Using SCAN in VASP 6.6.1, we calculated the minimum direct gaps of 8 crystals that contain silicon, and the results are collected in the table below. Before any of these values were calculated, the structures were relaxed using PBE. Unlike the other columns, the mean atomic mass was not calculated but simply read off the chemical formula.

```
crystal          mean atomic mass (u)  minimum direct gap (eV)
SiO2 (C222_1)                      20                    6.024
SiO2 (P4_12_12)                    20                    5.984
TiSiO4 (F-43m)                     23                    4.694
Si2GeS6 (C222)                     36                    1.618
Si3Ge (R3m)                        39                    1.359
FeSi (P2_13)                       42                    0.433
SiGe (R3m)                         50                    0.653
SiGe (Pmma)                        50                    0.808
```

A higher mean atomic mass tends to go with a smaller minimum direct gap in this table. One pair that breaks the pattern is SiGe (Pmma) and FeSi. Although SiGe (Pmma) has a higher mean atomic mass (50 u, compared with 42 u for FeSi), its minimum direct gap is larger (0.808 eV, compared with 0.433 eV).